# Calculated values: volume per atom, formation energy, bulk modulus and estimated Vickers hardness of crystals that contain nitrogen

This table covers 8 crystals that contain nitrogen. For each it gives volume per atom, formation energy, bulk modulus and estimated Vickers hardness, as calculated with PET-OMAD-S using UPET.

| crystal | volume per atom (Å³) | formation energy (eV/atom) | bulk modulus (GPa) | estimated Vickers hardness (GPa) |
|---|---|---|---|---|
| Al2GaPN2 (Cm) | 13.379 | −0.78 | 135.8 | 11.86 |
| GaBN2 (P-4m2) | 8.359 | −0.67 | 257.1 | 25.50 |
| GaAlN2 (I-42d) | 10.926 | −1.04 | 187.9 | 16.11 |
| AlGaAsN (P222_1) | 16.074 | −0.39 | 105.2 | 7.86 |
| Ga2PN (P-4m2) | 15.352 | −0.29 | 114.3 | 9.80 |
| Al2GaIn3N6 (P3m1) | 13.095 | −0.50 | 155.7 | 10.19 |
| Al4P3N (P-43m) | 17.391 | −0.64 | 101.5 | 7.86 |
| SiGeSnN4 (Pm) | 13.009 | −0.36 | 161.6 | 8.26 |

The bulk modulus ranges from 101.5 GPa for Al4P3N to 257.1 GPa for GaBN2. Here the bulk modulus and the volume per atom put the crystals in exactly opposite orders. The table can be split by whether the crystals contain phosphorus. The 3 that do have a mean bulk modulus of 117.2 GPa. The others have a mean of 173.5 GPa.